### Crystals of three elements: density and mean nearest-neighbour distance

Listed here are 8 crystals of three elements with their density and mean nearest-neighbour distance, calculated with PET-MAD-S 1.6 in UPET 0.3.1. The mean atomic mass needs no calculation. It follows from the formula.

| crystal | structure | density (g/cm³) | mean nearest-neighbour distance (Å) | mean atomic mass (u) |
|---|---|---|---|---|
| V3Rh12Sb | Im-3m | 11.3 | 2.65 | 94.34 |
| KInBr2 | P-3m1 | 3.6 | 3.31 | 78.43 |
| Si4Ge3Sn | P2_1/m | 4.1 | 2.40 | 56.12 |
| WGeO4 | P4/mmm | 9.0 | 2.10 | 53.41 |
| AlWO4 | P2_1/c | 7.5 | 1.91 | 45.80 |
| LiCu3Si2 | P-3m1 | 5.0 | 2.40 | 42.29 |
| TaSi4C5 | P3m1 | 5.3 | 1.91 | 35.33 |
| NaMoO3 | R-3c | 4.9 | 2.05 | 33.39 |

In general, a higher mean atomic mass goes with a larger mean nearest-neighbour distance, with some exceptions. WGeO4 and LiCu3Si2 go against this tendency. The mean atomic mass of WGeO4 is higher (53.41 u against 42.29 u), yet its mean nearest-neighbour distance is smaller (2.10 Å against 2.40 Å).